# Results for crystals of two elements: cohesive energy and bulk modulus

Calculations with r2SCAN in the unnamed plane-wave code give the cohesive energy and bulk modulus of 16 crystals of two elements. The table collects the results. The mean atomic mass in the table was not computed. It is fixed by the chemical formula.

```json
[
  {"crystal": "Li2O (antifluorite)", "cohesive energy (eV/atom)": 4.0, "mean atomic mass (u)": 10, "bulk modulus (GPa)": 87},
  {"crystal": "BeF2 (P3_121)", "cohesive energy (eV/atom)": 5.4, "mean atomic mass (u)": 16, "bulk modulus (GPa)": 24},
  {"crystal": "AlB2 (AlB2 type)", "cohesive energy (eV/atom)": 5.4, "mean atomic mass (u)": 16, "bulk modulus (GPa)": 187},
  {"crystal": "NiO2 (R-3m)", "cohesive energy (eV/atom)": 4.3, "mean atomic mass (u)": 30, "bulk modulus (GPa)": 10},
  {"crystal": "Ge3Si (I4/mmm)", "cohesive energy (eV/atom)": 3.4, "mean atomic mass (u)": 61, "bulk modulus (GPa)": 62},
  {"crystal": "Mo2N (I4_1/amd)", "cohesive energy (eV/atom)": 5.7, "mean atomic mass (u)": 69, "bulk modulus (GPa)": 315},
  {"crystal": "ZnSe (F-43m)", "cohesive energy (eV/atom)": 2.9, "mean atomic mass (u)": 72, "bulk modulus (GPa)": 65},
  {"crystal": "CdS (Fm-3m)", "cohesive energy (eV/atom)": 2.7, "mean atomic mass (u)": 72, "bulk modulus (GPa)": 82},
  {"crystal": "WP2 (C2/m)", "cohesive energy (eV/atom)": 5.3, "mean atomic mass (u)": 82, "bulk modulus (GPa)": 196},
  {"crystal": "WP2 (Cmc2_1)", "cohesive energy (eV/atom)": 5.3, "mean atomic mass (u)": 82, "bulk modulus (GPa)": 197},
  {"crystal": "ScPd3 (Pm-3m)", "cohesive energy (eV/atom)": 5.0, "mean atomic mass (u)": 91, "bulk modulus (GPa)": 159},
  {"crystal": "GaSb (Immm)", "cohesive energy (eV/atom)": 2.6, "mean atomic mass (u)": 96, "bulk modulus (GPa)": 59},
  {"crystal": "WB (Cmcm)", "cohesive energy (eV/atom)": 7.4, "mean atomic mass (u)": 97, "bulk modulus (GPa)": 360},
  {"crystal": "ScAu (CsCl type)", "cohesive energy (eV/atom)": 4.6, "mean atomic mass (u)": 121, "bulk modulus (GPa)": 116},
  {"crystal": "Ta2H (C222)", "cohesive energy (eV/atom)": 6.3, "mean atomic mass (u)": 121, "bulk modulus (GPa)": 213},
  {"crystal": "BiTe (R-3m)", "cohesive energy (eV/atom)": 2.3, "mean atomic mass (u)": 168, "bulk modulus (GPa)": 45}
]
```

- A trend is visible. Crystals with a higher bulk modulus mostly show a higher cohesive energy.
- Not every pair follows this. Li2O has a bulk modulus of 87 GPa, and BeF2 one of 24 GPa. The cohesive energy of Li2O is lower, however, at 4.0 eV/atom compared with 5.4 eV/atom.
- The mean cohesive energy is 6.0 eV/atom among the 3 crystals that contain tungsten. It is 4.2 eV/atom among all other entries.
- At the top of the range lies WB, with a cohesive energy of 7.4 eV/atom. At the bottom lies BiTe, with 2.3 eV/atom.